Using MACE with MACE-MPA-0, we calculated the mean nearest-neighbour distance and surface energy of 12 films with (101) faces. Here are the numbers.

```
crystal,crystal structure,film,mean nearest-neighbour distance (Å),surface energy (J/m²)
Ti2Pd(101),I4/mmm,14.7 Å,2.71,1.972
Bi2TeO2(101),I4/mmm,3.8 Å,2.35,0.370
TiSb2(101),I4/mcm,6.5 Å,2.78,0.766
CrSb2(101),I4/mcm,6.5 Å,2.74,0.476
BeO(101),P4_2/mnm,9.3 Å,1.57,1.773
PtRh(101),P4/mmm,11.3 Å,2.75,1.788
Zr2Au(101),I4/mmm,6.3 Å,3.01,1.717
CoPtSi4(101),P4/mmm,6.4 Å,2.34,1.156
FeNi(101),P4/mmm,6.1 Å,2.49,2.131
Zr2Rh(101),I4/mcm,10.5 Å,2.72,1.650
Al5CoRu4(101),P4/mmm,11.6 Å,2.51,2.632
RbFe2Bi2(101),I4/mmm,3.5 Å,2.74,0.536
```

The surface energy and the mean nearest-neighbour distance appear unrelated in this table, at least in any clear way. BeO(101) and PtRh(101) have nearly the same surface energy (1.773 J/m² and 1.788 J/m²), but clearly different mean nearest-neighbour distances: 1.57 Å for BeO(101) and 2.75 Å for PtRh(101). Of all the crystals listed, Zr2Au(101) has the largest mean nearest-neighbour distance at 3.01 Å, while BeO(101) has the smallest at 1.57 Å.